We calculated the degree of spin polarisation near the Fermi level, density of states near the Fermi level and net spin moment per atom of 11 crystals that contain bismuth with r2SCAN, using the unnamed plane-wave code. The results are summarized in the table. Before these calculations, all structures were relaxed with PBE. The mean atomic mass is not a result of the calculations. It follows directly from the formula.

| crystal | degree of spin polarisation (%) | mean atomic mass (u) | DOS within 0.2 eV of the Fermi level (states/eV per atom) | net moment per atom (μB) |
|---|---|---|---|---|
| MnSnBi2O6 (Cm) | 26 | 68.76 | 0.084 | 0.5 |
| FeSnBi2O6 (Cm) | 70 | 68.85 | 0.118 | 0.4 |
| Ba2VBiO6 (P4/mmm) | 64 | 63.06 | 0.167 | 0.1 |
| RuBiO3 (R3m) | 99 | 71.61 | 0.319 | 0.2 |
| Mn3Ni3BiP2 (P-6) | 3 | 67.98 | 0.429 | 1.2 |
| VBiO3 (R3m) | 100 | 61.58 | 0.431 | 0.4 |
| TiRu2BiO6 (R3) | 98 | 55.50 | 0.452 | 0.1 |
| FeRuBi2O6 (R3) | 74 | 67.09 | 0.462 | 0.4 |
| Zr3Mn3Bi2 (R32) | 3 | 107.06 | 0.824 | 1.0 |
| Mn6SnBi (P-6m2) | 14 | 82.16 | 0.913 | 2.3 |
| DyPtBi (half-Heusler) | 94 | 188.85 | 2.544 | 1.6 |

Of the crystals listed, 7 contain oxygen. Their mean net spin moment per atom is 0.3 μB, compared with 1.5 μB for the others. Crystals with a larger net spin moment per atom tend to have a higher mean atomic mass as well. Compare Mn3Ni3BiP2 with RuBiO3: the net spin moment per atom is 1.2 μB for Mn3Ni3BiP2 and 0.2 μB for RuBiO3, so Mn3Ni3BiP2 has the larger net spin moment per atom. Its mean atomic mass, however, is lower, 67.98 u against 71.61 u.